This table gathers calculated minimum direct gaps for 10 crystals of three elements. The calculations were done in VASP with PBE0. The crystal structures had been relaxed with r2SCAN before these calculations. The mean atomic mass in the table is not a result of the calculations. It follows directly from the formula.

| crystal | structure | mean atomic mass (u) | minimum direct gap (eV) |
|---|---|---|---|
| Cd2TeSe | R3m | 107.85 | 1.7 |
| Sc2CdTe4 | I-4 | 101.82 | 3.3 |
| Ga2SnTe | I-42d | 96.44 | 1.1 |
| Ga3Sb2As | Imm2 | 87.94 | 1.3 |
| TiPdGe | half-Heusler | 75.64 | 2.7 |
| Ti2Bi2O7 | Fd-3m | 56.88 | 4.6 |
| HfTiO4 | P2_1 | 48.39 | 4.9 |
| BaTiO3 | cubic perovskite | 46.64 | 3.9 |
| TaVO5 | Cmcm | 44.56 | 3.0 |
| Ga3B2N5 | I-4m2 | 30.08 | 5.1 |

On the whole, the minimum direct gap goes down as the mean atomic mass goes up: where the mean atomic mass is higher, the minimum direct gap tends to be smaller. Ti2Bi2O7 and TaVO5 go against this. Although Ti2Bi2O7 has the higher mean atomic mass of the two, 56.88 u against 44.56 u, its minimum direct gap is larger, 4.6 eV against 3.0 eV. Averaged over the 3 crystals that contain tellurium, the minimum direct gap is 2.0 eV. For the rest it is 3.6 eV.